Below are the maximum zone-centre phonon frequency without LO shift, minimum optical phonon frequency, mean nearest-neighbour distance and band gap of 7 crystals of three elements. The values are results of optB88-vdW calculations carried out with SIESTA.

| crystal | max. phonon at Γ, no LO shift (cm⁻¹) | min. optical phonon at Γ (cm⁻¹) | mean nearest-neighbour distance (Å) | band gap (eV) |
|---|---|---|---|---|
| ZnSnSb2 (I-42d) | 190.8 | 40 | 2.719 | 0.000 |
| TaSbBr8 (P2/m) | 243.3 | -30 | 2.581 | 0.422 |
| Li2GaPt (F-43m) | 447.7 | 139 | 2.638 | 0.000 |
| ZrGeCl6 (P-31m) | 336.3 | -75 | 2.522 | 2.461 |
| Al3Sb2As (I-4m2) | 346.5 | 65 | 2.621 | 0.965 |
| BaLiF3 (cubic perovskite) | 369.6 | 150 | 2.174 | 6.772 |
| Cd3Se2S (I-4m2) | 255.2 | 38 | 2.629 | 0.643 |

There is a tendency for the mean nearest-neighbour distance to be smaller in crystals whose band gap is larger. The trend is broken by Al3Sb2As and TaSbBr8. With 0.965 eV, Al3Sb2As has a larger band gap than TaSbBr8 with 0.422 eV, but the mean nearest-neighbour distance of Al3Sb2As (2.621 Å) is larger than that of TaSbBr8 (2.581 Å). In the table of phonon frequencies, a negative value denotes an imaginary frequency. An imaginary frequency indicates that the structure is not stable in this form.